# Table of density, formation energy, mean nearest-neighbour distance and band gap for crystals that contain gallium

Calculated values of the density, formation energy, mean nearest-neighbour distance and band gap for 10 crystals that contain gallium are collected in the table. The calculations used PW91 in VASP.

\begin{tabular}{lrrrr}
\hline
crystal & density (g/cm³) & formation energy (eV/atom) & mean nearest-neighbour distance (Å) & band gap (eV) \\
\hline
AlGa3SbAs3 (Pmm2) & 4.8 & -0.326 & 2.5126 & 0.148 \\
ScAlGa2N4 (Pm) & 4.6 & -0.991 & 1.9471 & 2.629 \\
AlGa2InO6 (R3) & 6.0 & -2.102 & 1.9490 & 2.441 \\
Ga2InAsP2 (P3m1) & 4.6 & -0.321 & 2.4455 & 0.370 \\
Al2GaInO6 (R3) & 5.6 & -2.400 & 1.9245 & 2.913 \\
AlGaSbAs (P3m1) & 4.5 & -0.245 & 2.5487 & 0.000 \\
ScGaF6 (R-3) & 3.2 & -3.321 & 1.9309 & 6.309 \\
Sc2GaInO6 (R3) & 5.2 & -2.653 & 2.0407 & 3.084 \\
GaInAsP (R3m) & 4.8 & -0.257 & 2.5052 & 0.000 \\
AlGa3SbAs2P (Pm) & 4.6 & -0.337 & 2.4681 & 0.287 \\
\hline
\end{tabular}

In this table, no clear link between the formation energy and the density can be seen. The 3 crystals that contain oxygen have a mean density of 5.6 g/cm³. For the others, the mean is 4.4 g/cm³.

Keep in mind that PW91 usually gives band gaps smaller than those measured. With PW91, volumes usually come out slightly larger than measured, which makes the densities slightly too low.